Crystals of space group Imm2: density and effective electron mass

For 10 crystals of space group Imm2, the table gives the density and effective electron mass as PBE+D3(BJ) calculations in SIESTA 5.4.2 yield them.

| crystal | density (g/cm³) | electron mass (mₑ) |
|---|---|---|
| Mg2SnH2O5 | 2.94 | 0.45 |
| MgZn6O7 | 5.17 | 0.18 |
| B3P2N | 3.13 | 0.39 |
| Zn7Se6S | 5.04 | 0.11 |
| Mg7Se6S | 3.10 | 0.20 |
| Mg2SiH2O5 | 2.26 | 0.45 |
| Mg4H5F3 | 2.10 | 0.53 |
| Mg2GeH2O5 | 2.69 | 0.44 |
| Al2Ga2InSb5 | 4.99 | 0.03 |
| B3PN2 | 3.30 | 0.31 |

The table shows a tendency for the density to decrease as the effective electron mass increases. MgZn6O7 and Al2Ga2InSb5 run against this trend: MgZn6O7 has the larger effective electron mass (0.18 mₑ against 0.03 mₑ), yet its density is higher, 5.17 g/cm³ against 4.99 g/cm³.